Below are 18 crystals that contain molybdenum with their elastic constant C44 and maximum zone-centre phonon frequency without LO shift. The values come from PET-OMat-S calculations in UPET.

```
crystal	structure	C44 (GPa)	max. phonon at Γ, no LO shift (cm⁻¹)
W3MoO12	R-3	204.92	990
Li12MoTeN8	P-4m2	65.44	842
Mg2MoB6	P6/mmm	88.64	836
VMoC	I-4m2	96.59	767
Mo3GeSnC3	P3m1	14.50	674
Ti2Mo2C3	R3m	56.65	669
MoSeO2	P4/mmm	40.42	541
WMoN2	P-6m2	87.74	505
Mo2SiN	P4/mmm	12.55	491
Ta2ReMoP4	P3m1	169.78	451
Ti2Al12WMo	P4/mmm	91.07	366
Ti2AlMo	P4/mmm	53.88	302
Ta2Co9Mo	R-3m	104.10	286
TiCuMo	P4/nmm	74.07	283
NbW2Mo	P4mm	87.21	251
Nb2Mo3	R-3m	95.18	240
CoRu2Mo	P-6m2	109.00	233
AgMo	R-3m	49.98	185
```

No clear link between the maximum zone-centre phonon frequency without LO shift and the elastic constant C44 can be seen here.